The density, volume per atom and density of states near the Fermi level shown here for 10 crystals of space group I4/mmm were not measured but calculated, with LDA as implemented in SIESTA.

| crystal | density (g/cm³) | volume per atom (Å³) | DOS within 0.2 eV of the Fermi level (states/eV per atom) |
|---|---|---|---|
| TlNi2S2 | 7.63 | 16.80 | 0.85 |
| V2In | 7.88 | 15.23 | 0.69 |
| YCo2Ge2 | 7.80 | 14.98 | 0.67 |
| V2Sn | 8.06 | 15.15 | 0.64 |
| YPd2Si2 | 7.29 | 16.31 | 0.48 |
| Al2In | 4.96 | 18.85 | 0.43 |
| Hg3TeS2 | 10.15 | 21.65 | 0.38 |
| Ta2MoSi6 | 8.38 | 13.79 | 0.22 |
| SnH2 | 5.56 | 12.02 | 0.21 |
| Li4AsI | 2.97 | 21.41 | 0.10 |

Among these crystals, SnH2 had the smallest volume per atom (12.02 Å³) and Hg3TeS2 the largest (21.65 Å³). Ordering the crystals by density did not bring their volume per atom into any evident pattern. In these calculations density followed from two quantities, the mean atomic mass and the volume per atom. Dividing the first, in u, by the second, in Å³, and multiplying by 1.6605 yielded g/cm³. LDA usually gives volumes slightly smaller than measured ones, and therefore densities that are slightly too high.